The density of states near the Fermi level and Fermi velocity of 6 crystals that contain carbon were calculated with RPBE in Elk 10.4.9, and the results are collected in the following table. The crystal structures used here had previously been relaxed with PBEsol. The mean atomic mass is not a result of the calculations but follows directly from the chemical formula.

\begin{tabular}{lrrrr}
\hline
crystal & structure & DOS within 0.2 eV of the Fermi level (states/eV per atom) & mean atomic mass (u) & mean Fermi velocity (×10⁵ m/s) \\
\hline
NiSiC & half-Heusler & 0.29 & 32.93 & 4.81 \\
TiTaC2 & P4/mmm & 0.29 & 63.21 & 6.93 \\
HfTaC2 & P4/mmm & 0.26 & 95.87 & 8.08 \\
NiPbC & half-Heusler & 0.54 & 92.63 & 5.36 \\
ZrTaC2 & P4/mmm & 0.28 & 74.05 & 7.59 \\
TaNbC2 & P-6m2 & 0.81 & 74.47 & 3.55 \\
\hline
\end{tabular}

- HfTaC2 and TaNbC2 mark the two ends of the Fermi velocity range, at 8.08 ×10⁵ m/s and 3.55 ×10⁵ m/s respectively.
- A higher density of states near the Fermi level is, for most entries, accompanied by a lower Fermi velocity.
- NiPbC and NiSiC run counter to this tendency. With 0.54 states/eV per atom, NiPbC has a higher density of states near the Fermi level than NiSiC with 0.29 states/eV per atom, but a higher Fermi velocity: 5.36 ×10⁵ m/s compared with 4.81 ×10⁵ m/s.
- In the series TiTaC2 6.93 ×10⁵ m/s, ZrTaC2 7.59 ×10⁵ m/s, HfTaC2 8.08 ×10⁵ m/s, in which a single element is replaced by those below it in the same group, the Fermi velocity increases at every step.